### Crystals of space group I4/mmm: volume per atom, formation energy and density

In this section we look at 12 crystals of space group I4/mmm, whose volume per atom, formation energy and density were calculated with PBE in VASP and are given in the table below. The column for the mean atomic mass requires no calculation, as it is given by the formula of each crystal.

```
crystal,volume per atom (Å³),formation energy (eV/atom),density (g/cm³),mean atomic mass (u)
Sr2CuO4,13.498,-1.8001,5.32,43
Si2Sn,19.727,0.3952,4.91,58
CuAgSn,19.032,0.0402,8.44,97
ScAl8Cu4,15.019,-0.2758,4.38,40
Al4Sn,19.084,0.1013,3.94,45
Pt5B,14.685,-0.0175,18.59,164
CaGe2,22.370,-0.3009,4.59,62
AlPb2,27.612,0.1669,8.85,147
TaBe12,8.633,-0.1398,4.28,22
Co4PdSi10,13.429,-0.4278,5.14,42
WMo4,16.245,0.3442,11.60,114
CsAuI3,44.791,-0.8491,5.27,142
```

The table suggests that the mean atomic mass generally follows the density: crystals whose density is higher mostly have a mean atomic mass that is higher too. Looking closely, Sr2CuO4 and CaGe2 do not fit the pattern. The density is 5.32 g/cm³ for Sr2CuO4 and 4.59 g/cm³ for CaGe2, while the mean atomic mass is 43 u for Sr2CuO4 and 62 u for CaGe2, so the mean atomic mass of Sr2CuO4 is lower. Here CaGe2 is less dense than Sr2CuO4 in spite of its heavier atoms. The explanation is the volume per atom, 22.370 Å³ for CaGe2 against 13.498 Å³ for Sr2CuO4, since density is the mean atomic mass divided by this volume. A similar density does not guarantee a similar mean atomic mass. For Sr2CuO4 and CsAuI3 the density is 5.32 g/cm³ and 5.27 g/cm³, but the mean atomic mass is 43 u and 142 u.